Table of density of states near the Fermi level and work function for films that contain copper

The following table covers 8 films that contain copper. The density of states near the Fermi level and work function given there were calculated in the unnamed plane-wave code with r2SCAN+SOC. For the structures themselves, I relied on an earlier relaxation with r2SCAN.

| crystal | crystal structure | film | DOS within 0.2 eV of the Fermi level (states/eV per atom) | work function (eV) |
|---|---|---|---|---|
| Cu2GeTe3(010) | Imm2 | 12.6 Å | 0.15 | 4.646 |
| Al6Cu3Ir(11-20) | P3m1 | 8.3 Å | 0.26 | 4.718 |
| AlCu3Pt4(100) | I4/mmm | 9.9 Å | 0.38 | 5.030 |
| Al4CuPt(11-20) | R-3m | 8.2 Å | 0.39 | 4.519 |
| SrCu2Sb2(110) | P4/nmm | 9.0 Å | 0.41 | 4.067 |
| Al4CuRu(100) | I422 | 5.9 Å | 0.60 | 4.117 |
| ScInCu(11-20) | P6_3/mmc | 9.0 Å | 0.78 | 4.341 |
| ThCu2(11-20) | P6/mmm | 10.8 Å | 0.81 | 3.712 |

The work function and the density of states near the Fermi level tend to move in opposite directions: crystals with a larger work function mostly show a lower density of states near the Fermi level. For AlCu3Pt4(100) and Cu2GeTe3(010) the tendency is reversed. The work function is 5.030 eV for AlCu3Pt4(100) and 4.646 eV for Cu2GeTe3(010), while the density of states near the Fermi level is 0.38 states/eV per atom and 0.15 states/eV per atom, so that the density of states near the Fermi level of AlCu3Pt4(100) is higher despite its larger work function. The highest density of states near the Fermi level belongs to ThCu2(11-20) (0.81 states/eV per atom), and the lowest density of states near the Fermi level to Cu2GeTe3(010) (0.15 states/eV per atom).